Below are band gap and ionisation energy of 9 films with (110) faces. All values were calculated with LDA in GPAW. Before these calculations, each structure was relaxed with PBE.

```
crystal       crystal structure             film  band gap (eV)  ionisation energy (eV)
SiO2(110)                C222_1            4.4 Å          5.744                    8.35
ZnS(110)            zinc blende            3.9 Å          2.675                    6.38
SiSe2(110)                I-42d            6.3 Å          1.773                    6.30
GaCuSe2(110)              I-42d            4.0 Å          1.739                    5.84
GaCuS2(110)               I-42d            7.6 Å          1.176                    5.43
GaSb(110)           zinc blende            4.4 Å          0.864                    5.07
InAs(110)           zinc blende           17.5 Å          0.212                    5.03
Na2Te(110)         antifluorite           15.5 Å          1.877                    4.88
Sn(110)                 diamond  9.4 Å, H-capped          0.212                    4.74
```

The ionisation energy and the band gap tend to rise together: a higher ionisation energy mostly comes with a larger band gap. An exception: GaCuS2(110) has a higher ionisation energy than Na2Te(110) (5.43 eV against 4.88 eV), while its band gap is smaller (1.176 eV against 1.877 eV).